## Calculated values: density of states near the Fermi level and lattice parameter a of crystals of space group P4/nmm that contain silicon

This table covers 9 crystals of space group P4/nmm that contain silicon. Their density of states near the Fermi level and lattice parameter a were obtained from calculations with r2SCAN in the unnamed code.

```
crystal   DOS within 0.2 eV of the Fermi level (states/eV per atom)   a (Å)
TaSiP                                                           0.2  3.4251
RuSiGe                                                          0.3  4.1154
ThPt2Si2                                                        0.3  4.2761
HfTaSi                                                          0.4  3.8046
ZrTaSi                                                          0.4  3.8287
LaPt2Si2                                                        0.5  4.2993
TiTaSi                                                          0.5  3.7387
HfTiSi                                                          0.8  3.7589
DyPt2Si2                                                        1.5  4.1997
```

No consistent trend connects the density of states near the Fermi level with the lattice parameter a in this table. The lattice parameter a follows no steady trend down the group in the series TiTaSi 3.7387 Å, ZrTaSi 3.8287 Å, HfTaSi 3.8046 Å.